This entry collects calculated values of the mean nearest-neighbour distance, formation energy and density for 9 crystals that contain gallium. All calculations were carried out in UPET at the PET-OMat-S+D3(BJ) level.

```
crystal         structure  mean nearest-neighbour distance (Å)  formation energy (eV/atom)  density (g/cm³)
Al5Ga3Sb7As            P1                                 2.60                     -0.0925             4.67
Ga8Se5S3             P3m1                                 2.43                     -0.6089             4.67
GaInSbAs              R3m                                 2.56                     -0.1365             5.52
AlGa2N3            P6_3mc                                 1.92                     -0.9242             5.18
GaAl3N4              P3m1                                 1.90                     -1.3167             4.02
Sc3Ga2N5           I4/mmm                                 2.17                     -1.2929             5.35
Ga3AlN4              P3m1                                 1.93                     -0.8472             5.40
Ga2SeS                 Cm                                 2.39                     -0.6348             4.52
LiGaC        half-Heusler                                 2.13                      0.0281             4.95
```

The highest density in the table belongs to GaInSbAs (5.52 g/cm³), the lowest to GaAl3N4 (4.02 g/cm³). The values of the density and of the mean nearest-neighbour distance appear largely unrelated in the present selection.